Listed are 6 crystals of space group Pmma together with their bulk modulus, transverse speed of sound, shear modulus and formation energy. The numbers come from calculations with r2SCAN, run in the unnamed plane-wave code.

| crystal | bulk modulus (GPa) | transverse speed of sound (km/s) | shear modulus (GPa) | formation energy (eV/atom) |
|---|---|---|---|---|
| ZnCdSnO4 | 152.6 | 2.84 | 54 | −1.615 |
| ZnCdPbO4 | 138.2 | 2.37 | 44 | −1.265 |
| TaVB4 | 302.8 | 5.05 | 228 | −0.704 |
| VCrB4 | 258.6 | 6.61 | 226 | −0.560 |
| VWB4 | 317.2 | 4.53 | 190 | −0.405 |
| IrW | 358.6 | 3.07 | 198 | −0.298 |

The shear modulus mostly follows the transverse speed of sound. Crystals whose transverse speed of sound is higher generally show a higher shear modulus. VCrB4 runs against this trend. Its transverse speed of sound is higher than that of TaVB4 (6.61 km/s against 5.05 km/s), yet its shear modulus is lower (226 GPa against 228 GPa).